**Fermi velocities for a set of crystals that contain sulfur**

In the table below are the Fermi velocities of 6 crystals that contain sulfur. These values were not taken from elsewhere but calculated by us with LAK in VASP. The column for mean atomic mass is derived from the formulas alone and required no calculation.

| crystal | structure | mean atomic mass (u) | mean Fermi velocity (×10⁵ m/s) |
|---|---|---|---|
| CaS3 | Pmm2 | 34 | 14.05 |
| YS | rock salt | 60 | 8.84 |
| ZrS | rock salt | 62 | 7.98 |
| Sc2AsS | R-3m | 49 | 6.13 |
| ZrS | NiAs type | 62 | 3.84 |
| VWCS | R3m | 70 | 3.04 |

The Fermi velocity ranges from 3.04 ×10⁵ m/s for VWCS up to 14.05 ×10⁵ m/s for CaS3. As the Fermi velocity becomes higher, the mean atomic mass generally becomes lower, though a few crystals may depart from this pattern. Against this trend, YS combines a higher Fermi velocity than Sc2AsS (8.84 ×10⁵ m/s versus 6.13 ×10⁵ m/s) with a mean atomic mass that is higher (60 u versus 49 u).